Crystals of space group P1 and their shear modulus and mean nearest-neighbour distance

The following table holds calculated shear modulus and mean nearest-neighbour distance for 16 crystals of space group P1. UPET 0.3.1 was used with PET-OMat-S+D3(BJ) for all of them.

```
crystal,shear modulus (GPa),mean nearest-neighbour distance (Å)
ScAl2Ga2N5,152.03,2.04
Si3GeSn2C4,101.01,2.01
Si2GeSn3C4,88.88,2.04
ScAlGa2In2N6,72.14,1.97
Al12BiSb2As3P6,35.59,2.41
Ga5Sb3AsP,34.75,2.48
Zn10Te3SeS6,29.02,2.39
Ga2TeSe2,21.26,2.45
In4Cu4TeSe3S4,21.04,2.38
MgZn2HgSe2S2,20.54,2.41
Mg3Zn5Te2Se6,19.30,2.50
Ga4Te5Se,17.98,2.55
Bi6Sb2Te10SeS,17.39,2.98
ZnCd4HgSe5S,15.40,2.54
Mg2Cd2HgTe2Se3,12.86,2.63
Rb2Au2ICl5,5.18,2.56
```

The highest shear modulus in the table belongs to ScAl2Ga2N5, at 152.03 GPa. The lowest belongs to Rb2Au2ICl5, at 5.18 GPa. As a rule, a larger mean nearest-neighbour distance goes with a lower shear modulus in this table. Not every pair follows the trend. For Ga5Sb3AsP, the mean nearest-neighbour distance is 2.48 Å and the shear modulus is 34.75 GPa. For In4Cu4TeSe3S4, they are 2.38 Å and 21.04 GPa. So Ga5Sb3AsP has the larger mean nearest-neighbour distance but the higher shear modulus. ScAl2Ga2N5 and ScAlGa2In2N6 are another exception. ScAl2Ga2N5 has the larger mean nearest-neighbour distance, with 2.04 Å against 1.97 Å. Yet its shear modulus of 152.03 GPa is higher than that of ScAlGa2In2N6, which is 72.14 GPa. Split the table into two groups. The 3 crystals that contain aluminium have a mean shear modulus of 86.59 GPa. The rest have a mean of 31.12 GPa.